Band gap, electron affinity and ionisation energy of films with (11-20) faces that contain phosphorus

The table lists band gap, electron affinity and ionisation energy for 12 films with (11-20) faces that contain phosphorus, calculated with r2SCAN in VASP. Geometry came from a prior PBEsol relaxation.

| crystal | crystal structure | film | band gap (eV) | electron affinity (eV) | ionisation energy (eV) |
|---|---|---|---|---|---|
| Al5As2P3(11-20) | R3m | 7.9 Å | 1.56 | 4.3 | 5.873 |
| AlInAsP(11-20) | R3m | 4.1 Å | 2.17 | 3.6 | 5.779 |
| Al3In2AsP4(11-20) | R3m | 8.0 Å | 1.66 | 4.1 | 5.763 |
| AlIn2P3(11-20) | P3m1 | 8.1 Å | 1.69 | 4.0 | 5.671 |
| Ga3AsP2(11-20) | P3m1 | 3.9 Å | 2.00 | 3.7 | 5.664 |
| Ga2AsP(11-20) | R3m | 5.9 Å | 0.49 | 4.9 | 5.391 |
| Al5AsP2N2(11-20) | R3m | 5.4 Å | 0.85 | 4.5 | 5.365 |
| GaInAsP(11-20) | R3m | 8.1 Å | 1.47 | 3.9 | 5.345 |
| Al4SbAs2P(11-20) | R3m | 6.1 Å | 0.25 | 5.1 | 5.337 |
| Al2PN(11-20) | R3m | 8.6 Å | 1.01 | 4.2 | 5.162 |
| AlGaPN(11-20) | P3m1 | 8.7 Å | 1.14 | 4.0 | 5.161 |
| EuZn2AsP(11-20) | P3m1 | 4.1 Å | 0.42 | 3.0 | 3.409 |

In most pairs of crystals, the one with the higher ionisation energy also has the larger band gap. The tendency does not hold for Al5As2P3(11-20) and Ga3AsP2(11-20). Despite a higher ionisation energy (5.873 eV against 5.664 eV), Al5As2P3(11-20) has a smaller band gap, 1.56 eV against 2.00 eV. Ga2AsP(11-20) is also an exception: it has the higher ionisation energy (5.391 eV against 5.161 eV for AlGaPN(11-20)), yet its band gap is smaller, at 0.49 eV against 1.14 eV. The ionisation energy of Ga2AsP(11-20) and GaInAsP(11-20) is almost equal, 5.391 eV and 5.345 eV. Their band gap differs clearly: 0.49 eV against 1.47 eV.